In this section I turn to 8 crystals that contain iridium. Their elastic constant C44, shear modulus and maximum zone-centre phonon frequency without LO shift, as listed below, come from calculations with PBE that I carried out in CP2K.

| crystal | structure | C44 (GPa) | shear modulus (GPa) | max. phonon at Γ, no LO shift (cm⁻¹) |
|---|---|---|---|---|
| ScIrSi3 | I4mm | 35.2 | 39.3 | 447.40 |
| CoIrSi2 | P4/mmm | 81.0 | 48.5 | 440.55 |
| IrSi | P2_13 | 86.0 | 84.2 | 350.46 |
| Co3IrSi4 | R3 | 96.3 | 97.0 | 423.97 |
| Al2CuIr | P4/mmm | 108.4 | 72.4 | 379.47 |
| Pd3Ir | Cu3Au type | 112.4 | 85.5 | 224.31 |
| NbIr3 | Cu3Au type | 250.7 | 206.9 | 160.92 |
| TaIr3 | Cu3Au type | 263.6 | 215.6 | 169.87 |

By and large, maximum zone-centre phonon frequency without LO shift and elastic constant C44 run against each other in this table. Consider Co3IrSi4 and IrSi. The maximum zone-centre phonon frequency without LO shift is 423.97 cm⁻¹ for Co3IrSi4 and 350.46 cm⁻¹ for IrSi, so Co3IrSi4 has the higher maximum zone-centre phonon frequency without LO shift. Its elastic constant C44, however, is higher: 96.3 GPa, as against 86.0 GPa. Among the crystals that contain silicon, of which there are 4, the elastic constant C44 averages 74.6 GPa, while among the rest it averages 183.8 GPa. The elastic constant C44 ranges from 35.2 GPa for ScIrSi3 to 263.6 GPa for TaIr3.